**Calculation record: band gap, Poisson's ratio, mean nearest-neighbour distance and bulk modulus of crystals that contain nitrogen**

The table lists the calculated band gap, Poisson's ratio, mean nearest-neighbour distance and bulk modulus of 6 crystals that contain nitrogen. All values were obtained with PBE in Quantum ESPRESSO 7.5.

| crystal | structure | band gap (eV) | Poisson's ratio | mean nearest-neighbour distance (Å) | bulk modulus (GPa) |
|---|---|---|---|---|---|
| LiSiGeN3 | Cm | 3.5 | 0.2078 | 1.81 | 139.30 |
| Mg4HfN4 | P-43m | 2.3 | 0.2605 | 2.12 | 129.20 |
| B6AsP2N3 | P31m | 0.5 | 0.1842 | 1.71 | 202.81 |
| ScHfN2 | P4/mmm | 0.0 | 0.2016 | 2.26 | 237.79 |
| Nb4CN3 | Pm-3m | 0.0 | 0.2883 | 2.22 | 308.21 |
| Li2PbAsN | P4/mmm | 0.0 | 0.2905 | 2.31 | 59.77 |

The Poisson's ratio ranges from 0.1842 for B6AsP2N3 to 0.2905 for Li2PbAsN. Crystals with a larger mean nearest-neighbour distance tend to have a higher Poisson's ratio. Compared with Mg4HfN4, ScHfN2 has a larger mean nearest-neighbour distance (2.26 Å against 2.12 Å) but a Poisson's ratio that is lower (0.2016 against 0.2605). This pair runs against the tendency. PBE usually gives band gaps below the measured values.